### Calculated longitudinal speed of sound and shear modulus of crystals that contain bismuth

Below are the longitudinal speed of sound and shear modulus of 12 crystals that contain bismuth. They come from PET-OMat-S calculations in UPET.

| crystal | structure | longitudinal speed of sound (km/s) | shear modulus (GPa) |
|---|---|---|---|
| CuPdSnBi | Pmm2 | 3.35 | 22 |
| Al3In2Bi5 | R3m | 3.00 | 17 |
| Li6CoBi2 | P-62m | 2.97 | 14 |
| ScMn2BiO6 | R3 | 5.70 | 58 |
| Ta3NbGe4Bi2Sb2 | I4mm | 4.43 | 70 |
| CaScBiTe2Se2 | P2/m | 3.45 | 22 |
| Fe2RuBiO6 | R3 | 5.45 | 48 |
| BiSb3 | Fm-3m | 2.86 | 9 |
| AlIn3Bi2As2 | Cm | 3.38 | 21 |
| CaCuBi | Pnma | 3.32 | 23 |
| Pt4BiSb7 | R3 | 3.93 | 48 |
| Cs4NbBiCl12 | R-3m | 1.61 | 3 |

The longitudinal speed of sound ranges from 1.61 km/s for Cs4NbBiCl12 to 5.70 km/s for ScMn2BiO6. Crystals with a higher longitudinal speed of sound tend to have a higher shear modulus. An exception is AlIn3Bi2As2. Its longitudinal speed of sound of 3.38 km/s is higher than the 3.32 km/s of CaCuBi. Its shear modulus of 21 GPa is lower than the 23 GPa of CaCuBi.

The results do not establish that all these crystals can be prepared. A number of them are known only in theory.